**Crystals that contain barium and their calculated effective electron masses**

For 7 crystals that contain barium, I calculated the effective electron masses with LDA, using Quantum ESPRESSO 7.5. The values are collected below. The geometries used here come from an earlier relaxation with r2SCAN. For clarity, the mean atomic mass is derived from the formula and is not a calculated result.

```
crystal    structure  electron mass (mₑ)  mean atomic mass (u)
BaCu2S2       I4/mmm                0.20                  65.7
Ba2TiPbO6     P4/mmm                0.29                  62.6
Ba4ClF7           Pm                0.48                  59.8
Ba2ZrTiO6     P4/mmm                0.59                  51.0
Ba2HfTiO6     P4/mmm                0.63                  59.7
Ba2HfTiO6       P4mm                0.65                  59.7
Ba2H3NO6       P-62m                3.42                  32.3
```

At the upper end of the effective electron mass values is Ba2H3NO6 with 3.42 mₑ. At the lower end is BaCu2S2 with 0.20 mₑ. The mean atomic mass and the effective electron mass broadly move in opposite directions. Crystals with a higher mean atomic mass mostly have a smaller effective electron mass. Compare Ba2HfTiO6 (P4mm) with Ba2ZrTiO6. The mean atomic mass is 59.7 u for Ba2HfTiO6 (P4mm) and 51.0 u for Ba2ZrTiO6, so it is higher for Ba2HfTiO6 (P4mm), yet the effective electron mass of Ba2HfTiO6 (P4mm), 0.65 mₑ, is larger than the 0.59 mₑ of Ba2ZrTiO6.